### Values of change in volume per atom, density of states near the Fermi level and distance to the site's neighbours across point defects in crystals that contain yttrium

We report the calculated change in volume per atom, density of states near the Fermi level and distance to the site's neighbours of 11 point defects in crystals that contain yttrium. All values come from r2SCAN runs in VASP.

| crystal | crystal structure | defect | change in volume (%) | DOS within 0.4 eV of the Fermi level (states/eV per atom) | mean distance to neighbours (Å) |
|---|---|---|---|---|---|
| YSc3B8 | P6/mmm | S-doped, cell of 24 atoms | 1.8 | 0.3 | 1.973 |
| YSc2N3 | P-3m1 | Al-doped, cell of 24 atoms | −1.9 | 0.0 | 2.223 |
| LaY3Se4 | Pm-3m | Lu-doped, cell of 32 atoms | −1.7 | 0.5 | 2.796 |
| YAlNi | P-62m | Cu-doped, cell of 27 atoms | 0.6 | 0.7 | 2.849 |
| Y3Pd4 | R-3 | 6.25% Au | 0.6 | 0.5 | 2.981 |
| YB6 | Pm-3m | Ca-doped, cell of 28 atoms | 0.7 | 0.1 | 3.012 |
| Y2CoRu3 | R-3m | 12.5% Hf | −1.3 | 0.9 | 3.065 |
| YRu3B2 | P6/mmm | 16.7% Lu | −0.3 | 0.6 | 3.117 |
| YOs2 | P6_3/mmc | 25% Hf | −2.0 | 0.9 | 3.125 |
| Y5Ir3 | P4/ncc | La-doped, cell of 32 atoms | 0.7 | 0.6 | 3.172 |
| YZrHf2 | Pmm2 | 25% W | −4.1 | 1.1 | 3.186 |

In most cases, the density of states near the Fermi level is higher where the distance to the site's neighbours is larger. Compared with Y2CoRu3 with 12.5% Hf, La-doped Y5Ir3 has a larger distance to the site's neighbours, 3.172 Å against 3.065 Å, and nevertheless a lower density of states near the Fermi level, 0.6 states/eV per atom against 0.9 states/eV per atom. La-doped Y5Ir3 and YZrHf2 with 25% W have nearly the same distance to the site's neighbours (3.172 Å and 3.186 Å) but clearly different densities of states near the Fermi level (0.6 states/eV per atom and 1.1 states/eV per atom). The largest distance to the site's neighbours belongs to YZrHf2 with 25% W (3.186 Å), the smallest to S-doped YSc3B8 (1.973 Å).